Below are the maximum shift of a host atom, density of states near the Fermi level, outward shift of the neighbours and defect formation energy of 6 point defects in crystals that contain arsenic. All values were calculated with PBE+D3(BJ) using VASP 6.6.1.

| crystal | crystal structure | defect | max. shift of a host atom (Å) | DOS within 0.4 eV of the Fermi level (states/eV per atom) | mean outward shift of neighbours (Å) | defect formation energy (eV) |
|---|---|---|---|---|---|---|
| NbAs2 | I4/mmm | Nb vacancy, cell of 26 atoms | 0.045 | 0.4 | 0.00 | 2.6 |
| Sb2AsS2 | C2/m | Sb vacancy (5-fold site), cell of 29 atoms | 0.326 | 0.3 | 0.09 | 2.5 |
| As | Cmce | As vacancy, cell of 23 atoms | 0.698 | 0.2 | -0.43 | 1.5 |
| PtAs2 | P-3m1 | Pt vacancy, cell of 26 atoms | 0.154 | 0.4 | 0.14 | 1.1 |
| PdAs2 | I4/mmm | As vacancy, cell of 26 atoms | 0.157 | 0.4 | -0.08 | 0.0 |
| MoAs2 | I4/mmm | As vacancy, cell of 26 atoms | 1.303 | 0.6 | -0.10 | -1.4 |

As a rule, a larger outward shift of the neighbours goes with a smaller maximum shift of a host atom in this table, though not in every case. One exception is the Sb vacancy in Sb2AsS2: its outward shift of the neighbours is larger than that of the Nb vacancy in NbAs2 (0.09 Å against 0.00 Å), yet its maximum shift of a host atom is larger (0.326 Å against 0.045 Å). The largest outward shift of the neighbours in the table belongs to the Pt vacancy in PtAs2 (0.14 Å), the smallest to the As vacancy in As (-0.43 Å).

Neutral defects are assumed throughout, and the energies are for exchange of atoms with the pure elements.